Below are the mean nearest-neighbour distance and surface energy of 11 films that contain oxygen. None of these values is measured: each was calculated with SevenNet-0, using SevenNet.

| crystal | crystal structure | film | mean nearest-neighbour distance (Å) | surface energy (J/m²) |
|---|---|---|---|---|
| SrO(001) | rock salt | 15.6 Å | 2.538 | 0.5 |
| CdO(001) | rock salt | 7.2 Å | 2.384 | 0.5 |
| ZrSiO4(110) | I4_1/amd | 7.0 Å | 1.735 | 1.1 |
| ScGaO3(10-10) | P6_3/mmc | 8.6 Å | 1.979 | 0.7 |
| LaCuSbO(100) | P4/nmm | 8.2 Å | 2.419 | 0.4 |
| MgZn3O4(010) | Cm | 8.2 Å | 1.944 | 1.0 |
| HfSiO4(010) | Cmmm | 13.0 Å | 1.856 | 1.1 |
| Ba2TaBiO6(010) | C2/m | 9.1 Å | 2.167 | 0.7 |
| CsRbCu2O4(010) | Amm2 | 7.6 Å | 2.084 | 0.2 |
| Ca2PbO4(010) | Pbam | 14.6 Å | 2.230 | 1.0 |
| ScAlO3(11-20) | R3c | 5.1 Å | 1.887 | 1.3 |

The surface energy ranges from 0.2 J/m² for CsRbCu2O4(010) to 1.3 J/m² for ScAlO3(11-20). The surface energy and the mean nearest-neighbour distance broadly move in opposite directions. A crystal with a higher surface energy will usually have a smaller mean nearest-neighbour distance, though not always. The trend does not hold everywhere. Compare SrO(001) and CsRbCu2O4(010), with a surface energy of 0.5 J/m² and 0.2 J/m² respectively. Although SrO(001) has the higher surface energy, its mean nearest-neighbour distance of 2.538 Å is larger than the 2.084 Å found for CsRbCu2O4(010).